Here are 6 point defects in crystals that contain silicon together with their distance to the site's neighbours, change in volume per atom and density of states near the Fermi level. These values are calculated, not measured: the method is PBE, and the program is VASP.

<table>
<tr><th>crystal</th><th>crystal structure</th><th>defect</th><th>mean distance to neighbours (Å)</th><th>change in volume (%)</th><th>DOS within 0.4 eV of the Fermi level (states/eV per atom)</th></tr>
<tr><td>Ta3Si</td><td>Pm-3n</td><td>25% Bi</td><td>3.0148</td><td>4.319</td><td>0.729</td></tr>
<tr><td>ZrSi</td><td>Pnma</td><td>6.25% Nb, −0.75% biaxial strain in the (010) plane</td><td>2.7449</td><td>-0.542</td><td>0.326</td></tr>
<tr><td>PtSi</td><td>Pnma</td><td>12.5% Ag</td><td>2.7308</td><td>1.536</td><td>0.290</td></tr>
<tr><td>CoNi2RuSi8</td><td>P2/m</td><td>Al-doped, cell of 24 atoms</td><td>2.5360</td><td>3.815</td><td>0.322</td></tr>
<tr><td>FeNiSi4</td><td>R-3m</td><td>Cu-doped, cell of 24 atoms</td><td>2.4053</td><td>1.271</td><td>0.302</td></tr>
<tr><td>Si3C</td><td>P3m1</td><td>N-doped, cell of 36 atoms</td><td>2.0468</td><td>0.270</td><td>0.206</td></tr>
</table>

As a rule, distance to the site's neighbours and density of states near the Fermi level move together in this table. A larger distance to the site's neighbours tends to come with a higher density of states near the Fermi level, though not in every case. Compare PtSi with 12.5% Ag and Al-doped CoNi2RuSi8. PtSi with 12.5% Ag has the larger distance to the site's neighbours, 2.7308 Å against 2.5360 Å. But its density of states near the Fermi level, 0.290 states/eV per atom, is lower than the 0.322 states/eV per atom of Al-doped CoNi2RuSi8. The highest density of states near the Fermi level in the table belongs to Ta3Si with 25% Bi (0.729 states/eV per atom). The lowest belongs to N-doped Si3C (0.206 states/eV per atom).